We calculated the elastic constant C11 and minimum direct gap of 10 crystals of space group R-3m with PBEsol, using Quantum ESPRESSO, and the results are collected in the following table.

| crystal | C11 (GPa) | minimum direct gap (eV) |
|---|---|---|
| LiScS2 | 138.1 | 2.4 |
| Sr2HN | 107.9 | 1.8 |
| LiSbTe2 | 72.0 | 0.7 |
| Ba2HN | 75.2 | 1.3 |
| RbYO2 | 192.7 | 3.7 |
| B6Sb | 386.6 | 2.4 |
| KRhO2 | 280.1 | 1.6 |
| ZnSiN2 | 547.8 | 2.8 |
| Ca2PCl | 81.2 | 1.6 |
| CdCN2 | 119.4 | 2.4 |

The elastic constant C11 tends to be higher where the minimum direct gap is larger, although the trend is not strict. One departure from the trend involves CdCN2 and KRhO2: CdCN2 has the larger minimum direct gap of the two (2.4 eV versus 1.6 eV) but the lower elastic constant C11 (119.4 GPa versus 280.1 GPa).